I computed the minimum direct gap and formation energy for 7 crystals of space group Imm2 with r2SCAN, using GPAW, and collect the results in the following table. I did not calculate the mean atomic mass. It is fixed by the chemical formula alone.

```
crystal,minimum direct gap (eV),formation energy (eV/atom),mean atomic mass (u)
SiC2,2.15,0.16,17.37
SiSn2,0.28,0.11,88.50
Cd3Se2S,1.12,-0.77,87.87
Cd5SeS4,1.31,-0.80,76.93
AlGaTeS2,2.51,-0.88,57.69
CsRbSnI5Br,0.51,-1.27,116.83
CsRbSnI5F,0.99,-1.48,110.07
```

The minimum direct gap and the mean atomic mass tend to move in opposite directions: where the minimum direct gap is larger, the mean atomic mass is mostly lower. One counterexample is AlGaTeS2 compared with SiC2. Its minimum direct gap is larger (2.51 eV versus 2.15 eV), while its mean atomic mass is higher (57.69 u versus 17.37 u). Of the crystals in the table, 3 contain tin. Their mean minimum direct gap is 0.59 eV, against 1.77 eV for the remaining ones. I find the largest minimum direct gap for AlGaTeS2 (2.51 eV) and the smallest for SiSn2 (0.28 eV). Calculations of this kind do not show whether all of these crystals can be made, and some exist only on paper.